Computed Fermi velocity and density of states near the Fermi level, crystals of three elements

Entries: 7 crystals of three elements. Columns: Fermi velocity and density of states near the Fermi level, as calculated with RPBE in Quantum ESPRESSO. Structures were relaxed beforehand with PBE. The atomic mass column is taken from the formula and was not calculated.

| crystal | mean atomic mass (u) | mean Fermi velocity (×10⁵ m/s) | DOS within 0.2 eV of the Fermi level (states/eV per atom) |
|---|---|---|---|
| LiGa2Ru (Heusler) | 61.9 | 6.99 | 0.43 |
| OsBC (P-6m2) | 71.0 | 5.32 | 0.67 |
| AlNiCu2 (Cmmm) | 53.2 | 4.71 | 0.52 |
| VNiPt (Imm2) | 101.6 | 3.46 | 0.84 |
| Mn2ZnCd (P4/mmm) | 71.9 | 3.29 | 0.82 |
| VNiPd (Imm2) | 72.0 | 3.26 | 0.92 |
| Co2NiRu (P-6m2) | 69.4 | 2.50 | 1.39 |

Where the density of states near the Fermi level is higher, the Fermi velocity is lower in most cases. Not every pair follows this. For OsBC the density of states near the Fermi level is 0.67 states/eV per atom, for AlNiCu2 it is 0.52 states/eV per atom, yet the Fermi velocity of OsBC, at 5.32 ×10⁵ m/s, is higher than the 4.71 ×10⁵ m/s of AlNiCu2.